Substitution energy, density of states near the Fermi level and distance to the site's neighbours of point defects in crystals that contain silicon

Below, 9 point defects in crystals that contain silicon are listed together with their substitution energy, density of states near the Fermi level and distance to the site's neighbours. All values were computed in VASP 6.6.1 with PBEsol.

```
crystal     crystal structure                                                                defect  substitution energy (eV)  DOS within 0.4 eV of the Fermi level (states/eV per atom)  mean distance to neighbours (Å)
Si4GeSn2C5                 Pm                                            Bi-doped, cell of 24 atoms                      0.82                                                        0.1                            2.542
Pd4Pt2Si3                Amm2                                            Zn-doped, cell of 36 atoms                      1.18                                                        0.2                            2.544
WSi2                   I4/mmm                                            Ta-doped, cell of 27 atoms                     -0.18                                                        0.2                            2.628
Si7Ge                      R3  As-doped, −1.5% biaxial strain in the (0001) plane, cell of 32 atoms                      0.16                                                        0.2                            2.434
Si3Ge3C2                 P3m1                                            Ga-doped, cell of 32 atoms                     -0.80                                                        0.2                            2.123
NiPtIr2Si4                 Pm                                            Au-doped, cell of 32 atoms                      1.71                                                        0.2                            2.630
BaPtSi3                  I4mm                                             K-doped, cell of 25 atoms                      1.95                                                        0.3                            3.321
ZrCuSi2                P4/nmm                                            Au-doped, cell of 32 atoms                      0.34                                                        0.4                            2.570
MnCo2Si               Heusler                                            Ga-doped, cell of 32 atoms                      0.77                                                        0.4                            2.489
```

Among these crystals, K-doped BaPtSi3 has the highest substitution energy (1.95 eV) and Ga-doped Si3Ge3C2 the lowest substitution energy (-0.80 eV). Substitution energy and distance to the site's neighbours are positively correlated in this set: crystals whose substitution energy is higher mostly have a larger distance to the site's neighbours. This does not apply to every pair. Bi-doped Si4GeSn2C5 has a higher substitution energy than Ta-doped WSi2 (0.82 eV and -0.18 eV) and nevertheless a smaller distance to the site's neighbours (2.542 Å and 2.628 Å). The mean substitution energy is 1.61 eV for the 3 crystals that contain platinum and 0.18 eV for all other crystals in the table. Only neutral defects are treated, and their energies assume that atoms are exchanged with the pure elements.